# Table of effective electron mass, density and formation energy for crystals of space group R3c

This table gives calculated effective electron mass, density and formation energy for 11 crystals of space group R3c. The method is r2SCAN, and the calculations were done in the unnamed plane-wave code.

```
crystal   electron mass (mₑ)  density (g/cm³)  formation energy (eV/atom)
LuGaO3                 0.376             8.71                       −2.92
MgSiO3                 0.437             3.99                       −2.85
YInO3                  0.385             6.15                       −2.82
ZnSiO3                 0.341             5.61                       −2.26
CdSnO3                 0.189             7.48                       −1.63
NaBiO3                 0.660             7.06                       −1.23
NbAgS3                 0.716             4.77                       −0.68
ScInC3N6               1.058             3.06                       −0.48
LiSbS3                 0.630             3.70                       −0.47
AlInC3N6               0.950             3.22                       −0.31
GaInC3N6               0.893             3.63                       −0.08
```

The effective electron mass mostly follows the formation energy. A higher formation energy usually comes with a larger effective electron mass. Compare CdSnO3 with MgSiO3. With −1.63 eV/atom against −2.85 eV/atom, CdSnO3 has the higher formation energy. Its effective electron mass, however, is smaller, at 0.189 mₑ against 0.437 mₑ. Among these crystals, GaInC3N6 has the highest formation energy (−0.08 eV/atom) and LuGaO3 the lowest formation energy (−2.92 eV/atom). Taken as a group, the 6 crystals that contain oxygen have a mean formation energy of −2.29 eV/atom. The remaining crystals have a mean of −0.40 eV/atom.

Such calculations leave open whether every one of these crystals can be made. Some of them exist only on paper.